The table below lists the shear modulus, Debye temperature, longitudinal speed of sound and density of states near the Fermi level of 9 crystals of space group Fm-3m that contain oxygen, calculated with PBEsol in the unnamed code.

\begin{tabular}{lrrrr}
\hline
crystal & shear modulus (GPa) & elastic Debye temperature (K) & longitudinal speed of sound (km/s) & DOS within 0.2 eV of the Fermi level (states/eV per atom) \\
\hline
Ba2TiRuO6 & 106 & 558 & 6.87 & 0.268 \\
Sc6Al2O & 53 & 494 & 6.78 & 0.943 \\
Ba2TaRuO6 & 97 & 480 & 6.17 & 0.351 \\
Mg2Sc6O & 43 & 455 & 6.36 & 1.074 \\
Ba2FePbO6 & 72 & 424 & 5.48 & 0.124 \\
Sc6Ga2O & 49 & 422 & 5.90 & 0.971 \\
Ba2FeBiO6 & 67 & 409 & 5.46 & 0.140 \\
Ba2LiRuO6 & 50 & 401 & 5.11 & 0.537 \\
Sc6In2O & 47 & 380 & 5.44 & 1.025 \\
\hline
\end{tabular}

Mg2Sc6O came out with the highest density of states near the Fermi level, 1.074 states/eV per atom, while Ba2FePbO6 had the lowest density of states near the Fermi level, 0.124 states/eV per atom. There was a general trend in the table for the density of states near the Fermi level to be lower when the shear modulus was higher. The trend did not hold for Ba2TiRuO6 and Ba2FePbO6: Ba2TiRuO6 had the higher shear modulus (106 GPa, against 72 GPa for Ba2FePbO6), but its density of states near the Fermi level, 0.268 states/eV per atom, was higher than that of Ba2FePbO6, 0.124 states/eV per atom.